### Calculated band gaps for crystals that contain gallium

The table lists band gaps for 8 crystals that contain gallium, calculated with PBE+D3(BJ)+SOC in VASP. Structures were relaxed beforehand with PBEsol. The mean atomic mass column comes from the formula, not from the calculations.

```json
[
  {"crystal": "GaAlP2", "structure": "P3m1", "mean atomic mass (u)": 39.66, "band gap (eV)": 1.5},
  {"crystal": "AlGa2InAs2P2", "structure": "Pm", "mean atomic mass (u)": 61.63, "band gap (eV)": 0.9},
  {"crystal": "Ga2AsP", "structure": "R3m", "mean atomic mass (u)": 61.34, "band gap (eV)": 0.4},
  {"crystal": "GaBP2", "structure": "P3m1", "mean atomic mass (u)": 35.62, "band gap (eV)": 0.3},
  {"crystal": "GaCu", "structure": "CsCl type", "mean atomic mass (u)": 66.63, "band gap (eV)": 0.0},
  {"crystal": "Ga2SbAs", "structure": "R3m", "mean atomic mass (u)": 84.03, "band gap (eV)": 0.0},
  {"crystal": "AlGa2InBi2As2", "structure": "Pm", "mean atomic mass (u)": 106.13, "band gap (eV)": 0.0},
  {"crystal": "AlGa2InSb2As2", "structure": "Pm", "mean atomic mass (u)": 84.33, "band gap (eV)": 0.0}
]
```

Crystals with a larger band gap mostly have a lower mean atomic mass, with some exceptions. AlGa2InAs2P2 and GaBP2 go against this: AlGa2InAs2P2 has the larger band gap (0.9 eV against 0.3 eV) but the higher mean atomic mass (61.63 u against 35.62 u). Mean band gap: 0.8 eV for the 4 crystals that contain phosphorus, 0.0 eV for the others.